Crystals of two elements: calculated density and formation energy

I calculated the density and formation energy of 10 crystals of two elements with PBE, using VASP 6.6.1, and collect the results in the table below. The mean atomic mass column requires no calculation, as it is determined by the formula of each crystal.

```
crystal,structure,density (g/cm³),formation energy (eV/atom),mean atomic mass (u)
CaSi,zinc blende,1.436,0.7948,34.08
AgIr,WC type,15.642,0.3707,150.05
PdIr3,Cu3Au type,19.335,0.1800,170.77
NiBi4,P4/nbm,10.684,0.0347,178.92
NbAl5,P-3m1,3.700,-0.0331,37.97
Zn2Au3,R-3m,14.178,-0.0608,144.33
AuSn4,Ccce,8.486,-0.0767,134.36
Ta4C,Pm-3m,15.062,-0.1712,147.16
Ni2Si,antifluorite,6.419,-0.4001,48.49
Fe2P,P-62m,7.107,-0.4733,47.55
```

The calculated formation energy is lowest for Fe2P, with -0.4733 eV/atom, and highest for CaSi, with 0.7948 eV/atom. In this table I find no clear relation between the mean atomic mass and the formation energy. The crystals AgIr and Ta4C have nearly the same mean atomic mass, 150.05 u and 147.16 u, yet their formation energies differ clearly, 0.3707 eV/atom against -0.1712 eV/atom.